Let's start with the table. It holds the minimum direct gap, electron affinity and ionisation energy of 6 films with (010) faces, all computed with WC in SIESTA 5.4.2. We took the structures as relaxed with r2SCAN and did not relax them again.

```
crystal             crystal structure    film  minimum direct gap (eV)  electron affinity (eV)  ionisation energy (eV)
Ge2TeSe(010)                       Cm   6.1 Å                     0.91                     4.2                     5.1
Sc2Ge2Te4Se(010)                   Cm  11.5 Å                     1.21                     3.8                     4.9
Al3GaIn2As3P3(010)                 Cm  18.2 Å                     1.33                     4.0                     5.1
In3SbAsP(010)                      Cm   4.4 Å                     1.68                     3.4                     5.0
Li2TiO3(010)                     C2/c   8.6 Å                     2.17                     4.2                     6.3
Na5LiC6(010)                     Imm2   6.1 Å                     3.68                     0.8                     4.4
```

The electron affinity and the ionisation energy mostly go up together here. Where the electron affinity is larger, the ionisation energy is usually higher too. One pair that breaks the pattern is Sc2Ge2Te4Se(010) and In3SbAsP(010). The electron affinity of Sc2Ge2Te4Se(010) is 3.8 eV and that of In3SbAsP(010) is 3.4 eV, yet the ionisation energy of Sc2Ge2Te4Se(010), 4.9 eV, is lower than the 5.0 eV of In3SbAsP(010). The ionisation energy spans from 4.4 eV for Na5LiC6(010) up to 6.3 eV for Li2TiO3(010).